**A table of formation energy, transverse speed of sound and Young's modulus for crystals of space group Pmm2 that contain oxygen**

Calculated formation energy, transverse speed of sound and Young's modulus are given for 11 crystals of space group Pmm2 that contain oxygen, using MACE-MPA-0 as implemented in MACE.

| crystal | formation energy (eV/atom) | transverse speed of sound (km/s) | Young's modulus (GPa) |
|---|---|---|---|
| BaSrHfTiO6 | -3.387 | 3.561 | 208.5 |
| Ba2SrZr3O9 | -3.372 | 3.726 | 200.0 |
| Ti3NbO8 | -3.052 | 3.015 | 70.0 |
| SrZr2PbO6 | -2.977 | 2.834 | 134.4 |
| BaZr2SnO6 | -2.969 | 3.240 | 157.8 |
| SrCaNb2O6 | -2.870 | 3.453 | 160.4 |
| HfSi2GeO8 | -2.647 | 4.591 | 334.9 |
| HfTi2Pb3O9 | -2.549 | 1.609 | 58.1 |
| ZrTiPb2O6 | -2.521 | 1.811 | 64.0 |
| CaZnCu4O6 | -1.202 | 2.344 | 78.8 |
| GaTlSeO | -0.922 | 1.167 | 25.3 |

Transverse speeds of sound range from 1.167 km/s for GaTlSeO to 4.591 km/s for HfSi2GeO8. Where the Young's modulus is higher, the transverse speed of sound is usually higher too. For BaSrHfTiO6 and Ba2SrZr3O9, the trend is reversed: 208.5 GPa against 200.0 GPa in Young's modulus, but 3.561 km/s against 3.726 km/s in transverse speed of sound, so the transverse speed of sound of BaSrHfTiO6 is lower. Among the 3 crystals that contain lead, the mean transverse speed of sound is 2.085 km/s. For all others it is 3.137 km/s.